## Table of shear modulus and elastic constant C12 for crystals that contain aluminium

The table below lists the calculated shear modulus and elastic constant C12 of 16 crystals that contain aluminium, obtained with SevenNet-0 in SevenNet. The mean atomic mass is not a calculated result: it follows directly from the formula.

| crystal | mean atomic mass (u) | shear modulus (GPa) | C12 (GPa) |
|---|---|---|---|
| VAlBi (P3_112) | 95.63 | 9.5 | 50.7 |
| Al5CuAg (P-6m2) | 43.76 | 21.2 | 70.0 |
| AlBAsN (P3m1) | 31.68 | 48.6 | 90.9 |
| Al2Au (antifluorite) | 83.64 | 18.1 | 97.7 |
| Al6CoNiRu (P3m1) | 42.29 | 27.3 | 106.9 |
| MnAl2Ir (P4/mmm) | 75.28 | 63.8 | 115.6 |
| AlCo (P2_13) | 42.96 | 45.1 | 117.8 |
| Sc4AlN5 (I4/mmm) | 27.68 | 115.8 | 118.2 |
| La2VAlO6 (P4/mmm) | 45.17 | 62.7 | 119.4 |
| AlCoNi (half-Heusler) | 48.20 | 33.7 | 125.2 |
| Zn2AlGa3O8 (R-3m) | 35.35 | 69.4 | 126.5 |
| LaAl2BiO6 (P4/mmm) | 49.78 | 108.1 | 136.3 |
| AlGaO3 (R3) | 28.94 | 95.8 | 150.2 |
| Al4CoNiRu2 (R-3m) | 53.46 | 49.5 | 162.3 |
| Al2WMo5 (P-4m2) | 89.69 | 92.1 | 162.4 |
| Al2GaInO6 (R32) | 33.45 | 74.7 | 172.9 |

- Next, set shear modulus against elastic constant C12. On the whole, the crystals with a higher shear modulus are those with a higher elastic constant C12.
- Against the tendency, Sc4AlN5 combines a higher shear modulus than Al4CoNiRu2 (115.8 GPa against 49.5 GPa) with an elastic constant C12 that is lower (118.2 GPa against 162.3 GPa).
- Turning to MnAl2Ir and AlCoNi, we meet another exception. The shear modulus is higher for MnAl2Ir (63.8 GPa) than for AlCoNi (33.7 GPa), yet the elastic constant C12 of MnAl2Ir is lower, at 115.6 GPa compared with 125.2 GPa for AlCoNi.
- Splitting the table helps. For the 5 crystals that contain oxygen, the mean shear modulus is 82.1 GPa, and for the remaining ones it is 47.7 GPa.
- The shear modulus ranges from 9.5 GPa for VAlBi up to 115.8 GPa for Sc4AlN5.

Not all of the crystals here need be makeable, and calculations of this kind cannot settle that. Some exist only on paper.